### Single layers: ionisation energy and electron affinity

The table lists the ionisation energy and electron affinity of 10 single layers, calculated with RPBE+D3 in GPAW 26.7.0. Prior to these calculations, all structures were relaxed with PBE+D3(BJ).

```
crystal,ionisation energy (eV),electron affinity (eV)
Sb2Se3,4.869,3.967
GeSe2,5.243,5.211
Sb2Te3,4.806,4.012
BiSb3Te4Se2,4.724,3.902
MgZnCl4,7.836,3.126
BiSbTe3,4.798,3.859
Sb2S3,5.877,4.496
SnS2,6.702,5.035
SbBr3,6.319,3.772
BiSbS3,5.547,4.005
```

No crystal in the table exceeds the electron affinity of GeSe2 (5.211 eV), and none falls below that of MgZnCl4 (3.126 eV). No clear relation between ionisation energy and electron affinity is apparent in this table. Averaged over the 3 crystals that contain sulfur, the electron affinity is 4.512 eV. For the remaining crystals the mean is 3.978 eV.